### Sulfur-doped crystals: calculated change in volume per atom, distance to the site's neighbours and substitution energy

For 10 sulfur-doped crystals I computed the change in volume per atom, distance to the site's neighbours and substitution energy with SevenNet-l3i5. The calculations were carried out in SevenNet, and the table summarizes the results.

```
crystal      crystal structure                     defect  change in volume (%)  mean distance to neighbours (Å)  substitution energy (eV)
AlAgTe2                  I-42d  S-doped, cell of 32 atoms                −2.261                           2.4989                     −0.56
Ga3As2P                     Cm  S-doped, cell of 24 atoms                −0.384                           2.5117                     −0.32
Al4In4SbAs7                 Pm  S-doped, cell of 32 atoms                −0.305                           2.6296                     −0.51
BaPtP                    P2_13  S-doped, cell of 24 atoms                 0.870                           2.6413                     −0.22
Hf3Nb2C5                  R-3m  S-doped, cell of 30 atoms                 2.626                           2.4864                     −0.45
Hf2CN                     R-3m  S-doped, cell of 28 atoms                 3.040                           2.4575                      1.38
GaN                   wurtzite  S-doped, cell of 36 atoms                 3.236                           2.2503                      1.18
ScN                  rock salt  S-doped, cell of 32 atoms                 3.301                           2.4309                      0.79
TiAl2O5                   Cmcm  S-doped, cell of 48 atoms                 4.367                           2.2610                      4.51
SrF2                  fluorite  S-doped, cell of 24 atoms                 5.812                           2.7344                      6.62
```

Crystals with a larger change in volume per atom tend to have a higher substitution energy as well, although the trend is not strict. An exception is S-doped ScN: its change in volume per atom of 3.301 % is larger than that of S-doped Hf2CN (3.040 %), but its substitution energy is lower, 0.79 eV compared with 1.38 eV. I find the highest substitution energy for S-doped SrF2 (6.62 eV) and the lowest substitution energy for S-doped AlAgTe2 (−0.56 eV). Each defect is treated as neutral, and atoms exchanged in forming it are referred to the pure elements.